### Calculated surface energy, work function, density of states near the Fermi level and net spin moment per atom for films that contain iron

Here we compare surface energy, work function, density of states near the Fermi level and net spin moment per atom for 7 films that contain iron. The values come from calculations with PBEsol, run in GPAW.

```
crystal       crystal structure   film  surface energy (J/m²)  work function (eV)  DOS within 0.2 eV of the Fermi level (states/eV per atom)  net moment per atom (μB)
FeB4(010)                  Pnnm  7.9 Å                   3.90                5.83                                                       0.32                      0.05
FeMo2(11-20)          CdI2 type  8.7 Å                   2.88                4.77                                                       0.93                      0.80
CrFeSi2(001)               P2_1  9.0 Å                   2.99                4.75                                                       0.89                      0.53
Fe2C(001)                  Pnnm  4.2 Å                   2.98                4.70                                                       1.02                      1.30
FeMo(010)                  Cmme  8.3 Å                   2.80                4.69                                                       0.90                      1.10
FePd(11-20)                R-3m  6.7 Å                   2.06                4.51                                                       1.00                      1.67
MnFeGe4(100)               I422  5.8 Å                   1.52                4.39                                                       0.63                      0.57
```

FePd(11-20) has the largest net spin moment per atom in the table, at 1.67 μB. FeB4(010) has the smallest net spin moment per atom, at 0.05 μB. There is a tendency here. Crystals with a larger net spin moment per atom mostly show a higher density of states near the Fermi level too. Take FeMo(010) and FeMo2(11-20). FeMo(010) has the larger net spin moment per atom, 1.10 μB against 0.80 μB. But its density of states near the Fermi level is lower, 0.90 states/eV per atom against 0.93 states/eV per atom.